## Calculated band gaps of crystals that contain scandium

Calculations with PBEsol in VASP provided the band gaps of 9 crystals that contain scandium, which are listed in the table below. The structures were taken from an earlier relaxation with PBE. The mean atomic mass requires no calculation, since it is determined by the formula alone.

| crystal | structure | band gap (eV) | mean atomic mass (u) |
|---|---|---|---|
| ScAlN2 | Pmn2_1 | 2.4 | 25.0 |
| ScGaIn2O6 | R3 | 2.2 | 44.0 |
| Sc2AlGaInN5 | Cm | 1.7 | 37.1 |
| Sc2AlGaS6 | R3 | 1.0 | 37.9 |
| Sc3Al2InN6 | P4mm | 0.3 | 32.3 |
| ScHfAlGa | Imma | 0.0 | 80.0 |
| ScCo4Si | P-6m2 | 0.0 | 51.5 |
| Sc4Al2CuIr | R-3m | 0.0 | 61.2 |
| ScCu | CsCl type | 0.0 | 54.3 |

Crystals with a larger band gap tend to have a lower mean atomic mass. The trend does not hold for ScGaIn2O6 and Sc3Al2InN6. Although the band gap of ScGaIn2O6 is larger, at 2.2 eV compared with 0.3 eV, its mean atomic mass is higher: 44.0 u against 32.3 u. The 3 crystals that contain nitrogen have a mean band gap of 1.5 eV, while the others average 0.5 eV.